We calculated the density and mean nearest-neighbour distance of 14 crystals of space group Cmmm with MACE-MPA-0, using MACE, and list them in the table.

```
crystal     density (g/cm³)  mean nearest-neighbour distance (Å)
TiTa                  10.84                                2.831
Sc4AlInN6              4.95                                2.179
TiW7                  17.27                                2.744
Ti8BiO7                5.74                                2.088
Ti2SiGe                5.32                                2.598
MnGeO4                 5.49                                1.906
TiNbSi2                5.39                                2.579
LaGaInCo               7.20                                2.673
HfTiC                  9.01                                2.179
ZrHf2NbN4             10.66                                2.262
Al4Ni3Cu               5.90                                2.502
AlCoNi4Si4             6.44                                2.389
Ba3Ni                  3.90                                3.106
RuPbSe4                6.31                                2.547
```

Among these crystals, Ba3Ni has the lowest density, 3.90 g/cm³, and TiW7 the highest, 17.27 g/cm³. Knowing the mean nearest-neighbour distance of one of these crystals tells us little about its density.